## Maximum gap near the Fermi level and substitution energy of point defects in crystals that contain tellurium

The table covers 10 point defects in crystals that contain tellurium. Its columns give the maximum gap near the Fermi level and substitution energy, as calculated with LDA in VASP.

```
crystal       crystal structure                             defect  max. gap near the Fermi level (eV)  substitution energy (eV)
Ag2SiTeO6                    R3         Bi-doped, cell of 40 atoms                                0.80                     5.887
Mg5Te3Se2                  R-3m         Mn-doped, cell of 30 atoms                                0.24                     2.592
CdTe                zinc blende         Bi-doped, cell of 32 atoms                                0.90                     2.201
Mg5CdTe6                     C2         Sb-doped, cell of 36 atoms                                0.38                     2.130
ZnCdTe2                   P-4m2         Bi-doped, cell of 32 atoms                                1.05                     2.108
Al2GaInTeSe3                  –  Pb-doped, sheet, cell of 32 atoms                                1.04                     1.843
ZnCdTeSe                    R3m         Bi-doped, cell of 28 atoms                                0.55                     1.520
Y2Ni2SiTe                   R3m         Hf-doped, cell of 24 atoms                                0.34                     0.537
Zn2Cd3TeS4                  R3m         Be-doped, cell of 30 atoms                                0.53                    -0.284
WTe2                          –  Sc-doped, sheet, cell of 36 atoms                                0.64                    -0.880
```

- Bi-doped Ag2SiTeO6 has the highest substitution energy in the table (5.887 eV). The lowest belongs to Sc-doped WTe2 (-0.880 eV).
- These crystals show no clear trend in the maximum gap near the Fermi level with the substitution energy.
- Sb-doped Mg5CdTe6 and Bi-doped ZnCdTe2 show how the maximum gap near the Fermi level can differ at a similar substitution energy. The substitution energy is 2.130 eV and 2.108 eV. The maximum gap near the Fermi level is 0.38 eV and 1.05 eV.

The energies refer to neutral defects, with atoms exchanged with the pure elements.